Young's modulus, elastic constant C12, elastic constant C11 and mean nearest-neighbour distance of crystals with the zinc-blende structure

The table lists the Young's modulus, elastic constant C12, elastic constant C11 and mean nearest-neighbour distance of 15 crystals with the zinc-blende structure. We calculate all values with optB86b-vdW in VASP.

```
crystal  Young's modulus (GPa)  C12 (GPa)  C11 (GPa)  mean nearest-neighbour distance (Å)
CdTe                        34      33.68         49                                2.839
InSb                        49      31.46         56                                2.848
CdSe                        37      44.19         59                                2.663
InAs                        63      40.98         72                                2.660
GaSb                        72      34.78         75                                2.668
AlSb                        72      38.73         78                                2.685
GaAs                       101      45.86        102                                2.471
AlAs                        98      52.25        105                                2.472
AlP                        119      64.18        127                                2.377
InN                        132     110.09        163                                2.174
ScN                        118     131.76        175                                2.108
GaN                        263     140.15        262                                1.957
AlN                        303     154.58        287                                1.901
TaC                        215     181.91        329                                2.086
SiC                        432     130.26        384                                1.894
```

Crystals with a larger mean nearest-neighbour distance tend to have a lower elastic constant C11. AlSb does not follow this trend. Its mean nearest-neighbour distance is larger than that of CdSe (2.685 Å against 2.663 Å), but its elastic constant C11 is higher (78 GPa against 59 GPa). The mean nearest-neighbour distance does not move steadily in either direction through the series AlSb 2.685 Å, GaSb 2.668 Å, InSb 2.848 Å, in which one element moves down its group. With a mean nearest-neighbour distance of 2.108 Å for ScN and 2.086 Å for TaC, the two crystals are almost equal in this respect, yet the elastic constant C11 is 175 GPa for ScN and 329 GPa for TaC.